Calculations with LAK in VASP 6.6.1 provided the net spin moments per atom of 17 crystals of three elements, which are presented in the following table. The calculations were performed on structures that had been relaxed with PBEsol beforehand. The mean atomic mass is determined by the formula of each crystal and is therefore independent of the calculations.

| crystal | structure | mean atomic mass (u) | net moment per atom (μB) |
|---|---|---|---|
| YCo4B | P6/mmm | 56 | 0.9 |
| Co3Sn2S2 | R-3m | 68 | 0.4 |
| Fe2SiSn | P-6m2 | 65 | 1.1 |
| CsMoH3 | cubic perovskite | 46 | 0.8 |
| MnCdTe2 | Pmmm | 106 | 0.0 |
| MnZnS2 | Cm | 46 | 0.0 |
| AlFeCo2 | Heusler | 50 | 1.3 |
| NbRuO4 | P2_1/c | 43 | 0.2 |
| GdBrO | P4/nmm | 84 | 2.3 |
| MnBO3 | R-3 | 23 | 0.2 |
| Al2CoPt | P2_1 | 77 | 0.3 |
| Fe2SbAs | Amm2 | 77 | 1.0 |
| CoHg5O6 | P3m1 | 96 | 0.3 |
| LaCrO3 | cubic perovskite | 48 | 0.6 |
| MnCoB | Cm | 42 | 1.4 |
| BaFe2S4 | P6_322 | 54 | 0.0 |
| NiCO3 | R-3c | 24 | 0.0 |

Taken across the table, net spin moment per atom and mean atomic mass vary without any evident pattern between them. Crystals that contain sulfur, 3 in number, show a mean net spin moment per atom of 0.1 μB, while the others show 0.7 μB.